Effective electron mass and effective hole mass of selected crystals that contain zinc

For 9 crystals that contain zinc, the effective electron mass and effective hole mass given below were computed with VASP at the SCAN level. All calculations were performed on structures previously relaxed at the PBEsol level.

\begin{tabular}{lrr}
\hline
crystal & electron mass (mₑ) & hole mass (mₑ) \\
\hline
ZnGa2Se4 (I-4) & 0.16 & 0.31 \\
Zn4TeSe2S (Pm) & 0.15 & 0.31 \\
ZnGa2S4 (I-4) & 0.25 & 0.47 \\
MgZnCdO3 (Cm) & 0.22 & 0.68 \\
MgZn3O4 (Amm2) & 0.25 & 0.71 \\
Zn2SiGeN4 (Pc) & 0.26 & 0.72 \\
ZnGaTlO4 (R3m) & 0.16 & 0.84 \\
Zn3GaBN4 (Cc) & 0.26 & 0.95 \\
Zn3N2O8 (P2\_1/c) & 0.40 & 1.76 \\
\hline
\end{tabular}

The largest effective electron mass in the table, 0.40 mₑ, belongs to Zn3N2O8, and the smallest, 0.15 mₑ, to Zn4TeSe2S. In general, the effective hole mass is larger where the effective electron mass is larger, although the relation is not strict.

This tendency is not without exceptions. Although ZnGa2S4 has the larger effective electron mass (0.25 mₑ against 0.16 mₑ for ZnGaTlO4), its effective hole mass of 0.47 mₑ is smaller than that of ZnGaTlO4, 0.84 mₑ. The mean effective electron mass is 0.31 mₑ for the 3 crystals that contain nitrogen and 0.20 mₑ for all others.